Ionisation energy and electron affinity for a set of films with (010) faces that contain selenium

The ionisation energy and electron affinity of 14 films with (010) faces that contain selenium were calculated with GPAW at the PBEsol level and are collected in the table.

| crystal | crystal structure | film | ionisation energy (eV) | electron affinity (eV) |
|---|---|---|---|---|
| Ge2SnTe2Se(010) | Cm | 8.4 Å | 4.521 | 4.23 |
| K4SeC4S3N4(010) | – | 13 Å, Se at the surface | 5.900 | 1.95 |
| Ga2HgSe2(010) | C2/m | 7.5 Å | 4.618 | 3.96 |
| Ge4SnTe3Se2(010) | Cm | 6.2 Å | 4.758 | 4.31 |
| Ge4Te2SeS(010) | Cm | 6.0 Å | 4.824 | 4.27 |
| Ca2Ge2Te3Se3(010) | Cm | 7.2 Å | 4.889 | 4.37 |
| Ge4Sn2Te3Se3(010) | Cm | 12.5 Å | 4.583 | 4.17 |
| Zn3SeS2(010) | Imm2 | 11.6 Å | 5.768 | 3.80 |
| OsSe2(010) | Pnnm | 11.9 Å | 4.937 | 4.90 |
| BeCd4Te3Se2(010) | Cm | 8.7 Å | 5.505 | 3.90 |
| Pb6Te3Se2S(010) | C2/m | 13.2 Å | 4.710 | 4.04 |
| Pb5Te3Se2(010) | C2/m | 9.5 Å | 4.521 | 3.81 |
| Zn2Cd2TeSe3(010) | Cm | 6.3 Å | 5.628 | 3.83 |
| CsGaSe3(010) | P2_1/c | 19.2 Å | 4.316 | 2.56 |

OsSe2(010) has the largest electron affinity in the table (4.90 eV), and K4SeC4S3N4(010) the smallest electron affinity (1.95 eV). Across these crystals, the electron affinity shows no clear trend with the ionisation energy. Averaged over the 9 crystals that contain tellurium, the electron affinity is 4.10 eV. For the others it is 3.43 eV.